The table lists the mean nearest-neighbour distance and shear modulus of 18 crystals of space group C2/m, calculated with PET-MAD-S 1.6+D3(BJ) in UPET.

```
crystal       mean nearest-neighbour distance (Å)  shear modulus (GPa)
Sb2Te2Se                                     2.89                17.77
BiBr3                                        2.87                 6.57
Bi2Sb4Te3Se6                                 2.86                18.49
Sb4Se3S3                                     2.73                19.98
Rb5KF6                                       2.73                15.20
NaIn2AgS4                                    2.67                21.40
CdHgCl4                                      2.65                 8.47
Sn2Se3S                                      2.64                19.72
Ca3MgCl8                                     2.61                11.67
ZrHfPt2Se8                                   2.58                21.01
Zr4HfSn3S16                                  2.56                21.32
GeSnSe2S2                                    2.51                20.27
MgZnCl4                                      2.47                14.24
Y2ScInN4                                     2.32               109.05
Sc4InN5                                      2.22               145.81
Sc5AlN6                                      2.17               170.57
Cs2NbW2SbO12                                 2.05                84.89
Li4AgF5                                      1.99                30.49
```

Sc5AlN6 shows the highest shear modulus of the set, 170.57 GPa, and BiBr3 the lowest, 6.57 GPa. Crystals with a higher shear modulus tend to have a smaller mean nearest-neighbour distance. The trend does not hold for NaIn2AgS4 against MgZnCl4. Although NaIn2AgS4 has a higher shear modulus, 21.40 GPa compared with 14.24 GPa, its mean nearest-neighbour distance of 2.67 Å is larger than the 2.47 Å of MgZnCl4. A further exception is Sb4Se3S3, which has a higher shear modulus than Ca3MgCl8 (19.98 GPa against 11.67 GPa), yet its mean nearest-neighbour distance is larger: 2.73 Å against 2.61 Å.